# Substitution energy and change in volume per atom across lithium-doped crystals

The rows hold 13 lithium-doped crystals. Their substitution energy and change in volume per atom are calculated values, obtained with PBE in VASP.

```
crystal     crystal structure                      defect  substitution energy (eV)  change in volume (%)
CaMg2S3O12             P6_3/m  Li-doped, cell of 36 atoms                       3.7                   0.2
Zn2CdO3                  P3m1  Li-doped, cell of 36 atoms                       0.6                  -0.4
ScCu2                  I4/mmm  Li-doped, cell of 27 atoms                       0.5                   0.7
MgCu2             cubic Laves  Li-doped, cell of 24 atoms                       0.2                   0.6
Mg4ZrN4                 P-43m  Li-doped, cell of 36 atoms                       0.1                  -1.0
NaBiO3                    R-3  Li-doped, cell of 30 atoms                       0.0                  -2.0
ZnCdTe2                  P3m1  Li-doped, cell of 36 atoms                      -0.3                  -0.1
MgIn3              Cu3Au type  Li-doped, cell of 32 atoms                      -0.4                  -0.4
NaV2O4                   P2/m  Li-doped, cell of 28 atoms                      -0.5                  -1.4
Mg3ZnHg2S6               P3m1  Li-doped, cell of 36 atoms                      -1.1                  -1.8
ZnHgTeS                   R3m  Li-doped, cell of 28 atoms                      -1.2                  -1.9
Ag2PdO2                  Immm  Li-doped, cell of 35 atoms                      -2.1                  -1.6
ZnHgC2O6                  R-3  Li-doped, cell of 40 atoms                      -2.3                  -2.2
```

Li-doped CaMg2S3O12 has the highest substitution energy in the table, 3.7 eV. Li-doped ZnHgC2O6 has the lowest substitution energy, -2.3 eV. Substitution energy and change in volume per atom go together, as a rule. A higher substitution energy mostly comes with a larger change in volume per atom. Li-doped NaBiO3 breaks the tendency. With 0.0 eV, its substitution energy is higher than the -0.5 eV of Li-doped NaV2O4. Its change in volume per atom of -2.0 % is smaller than the -1.4 % of Li-doped NaV2O4. Here too the tendency fails. The substitution energy of Li-doped CaMg2S3O12 (3.7 eV) is higher than that of Li-doped ScCu2 (0.5 eV), but the change in volume per atom of Li-doped CaMg2S3O12 (0.2 %) is smaller than that of Li-doped ScCu2 (0.7 %). Averaged over the 3 crystals that contain mercury, the substitution energy is -1.5 eV. Over all other crystals it is 0.2 eV. All defects here carry no charge. Energies refer to atoms exchanged with the pure elements.